### Reading a table of work function and density of states near the Fermi level for films that contain tantalum

Each row of the table is one of 13 films that contain tantalum, and the columns give the work function and density of states near the Fermi level. These values were obtained by calculation with PBEsol in CP2K 2026.2. Before these calculations, the crystal structures had been relaxed with a different method, r2SCAN.

| crystal | crystal structure | film | work function (eV) | DOS within 0.2 eV of the Fermi level (states/eV per atom) |
|---|---|---|---|---|
| Ta2WMo2(010) | Fmmm | 6.9 Å | 4.969 | 0.987 |
| Ta3WN4(100) | Imm2 | 7.3 Å | 4.699 | 0.508 |
| Ta2MoCN2(010) | Amm2 | 13.6 Å | 4.548 | 0.452 |
| Ta2WMoSi8(010) | Cmm2 | 12.0 Å | 4.435 | 0.442 |
| TaGe2(0001) | P6_222 | 9.0 Å | 4.410 | 0.777 |
| TaSi2C3(11-20) | P3m1 | 7.0 Å | 4.338 | 0.355 |
| TaMoO4(100) | Cmmm | 10.4 Å | 4.318 | 0.443 |
| TaW(110) | Cmme | 9.2 Å | 4.193 | 0.991 |
| TaC(110) | zinc blende | 10.2 Å | 4.098 | 0.402 |
| HfTa2NbC4(010) | C2/m | 7.9 Å | 3.964 | 0.362 |
| HfTaC2(11-20) | R-3m | 9.6 Å | 3.795 | 0.378 |
| Hf2Ta3(001) | C2/m | 5.8 Å | 3.482 | 1.290 |
| ScTaN2(11-20) | P6_3/mmc | 4.6 Å | 3.419 | 0.536 |

The work function and the density of states near the Fermi level do not follow each other in any clear way across these crystals.